We consider here 10 films with (11-20) faces, whose minimum direct gap and ionisation energy were computed with r2SCAN in VASP and are listed in the table that follows.

```
crystal             crystal structure    film  minimum direct gap (eV)  ionisation energy (eV)
AlGaInAs3(11-20)                 P3m1   4.1 Å                     2.11                     5.6
Al2GaIn2As5(11-20)                R3m   6.2 Å                     0.86                     5.4
In2SbAs(11-20)                   P3m1   4.4 Å                     1.80                     5.4
MgS2(11-20)                      R-3m  21.9 Å                     1.53                     5.3
Cd4TeS3(11-20)                   R-3m   7.8 Å                     0.61                     5.2
Al2InPN2(11-20)                  P3m1   5.2 Å                     1.05                     5.2
GeC5(11-20)                      P3m1   8.3 Å                     0.97                     5.0
ScTlS2(11-20)                P6_3/mmc   7.5 Å                     2.09                     5.0
Ti2Pt2SiGe(11-20)                 R3m  10.4 Å                     0.21                     4.3
LaCuO2(11-20)                    R-3m   5.8 Å                     1.98                     3.3
```

- No crystal in the table exceeds AlGaInAs3(11-20) in ionisation energy (5.6 eV), and none falls below LaCuO2(11-20) (3.3 eV).
- Within this table, the ionisation energy and the minimum direct gap show no clear relation to one another.
- Those crystals that contain indium, 4 in number, average 5.4 eV in ionisation energy, whereas the rest average 4.7 eV.